The data cover 10 crystals of space group P4/mmm. For each one the table gives the elastic constant C11, minimum optical phonon frequency and shear modulus. We calculated them with PBE, using VASP 6.6.1.

| crystal | C11 (GPa) | min. optical phonon at Γ (cm⁻¹) | shear modulus (GPa) |
|---|---|---|---|
| CsRbCl2 | 35.7 | 34 | 7.59 |
| YSc2InN4 | 340.4 | 75 | 116.05 |
| HfTiGe2O6 | 275.8 | -256 | 77.80 |
| FePt | 381.7 | 156 | 93.94 |
| CsRbAu2 | 20.5 | 33 | 6.71 |
| TiAl | 197.5 | 263 | 69.85 |
| GaNi3Hg2 | 148.9 | 59 | 33.28 |
| ZrTiN2 | 462.5 | 217 | 164.14 |
| Nb2CN | 525.9 | 154 | 177.37 |
| TiVC2 | 534.1 | 278 | 201.32 |

In most cases, the elastic constant C11 is higher where the minimum optical phonon frequency is higher. This is a tendency, not a rule. Compare TiAl and Nb2CN. TiAl has the higher minimum optical phonon frequency, 263 cm⁻¹ against 154 cm⁻¹. But its elastic constant C11 is lower, 197.5 GPa against 525.9 GPa. CsRbCl2 and HfTiGe2O6 are another exception. CsRbCl2 has the higher minimum optical phonon frequency (34 cm⁻¹ against -256 cm⁻¹), but its elastic constant C11 is lower: 35.7 GPa against 275.8 GPa. TiVC2 has the highest minimum optical phonon frequency in the table, 278 cm⁻¹. HfTiGe2O6 has the lowest minimum optical phonon frequency, -256 cm⁻¹.

Read negative phonon frequencies as imaginary ones. They mean that the structure is not stable in the form listed.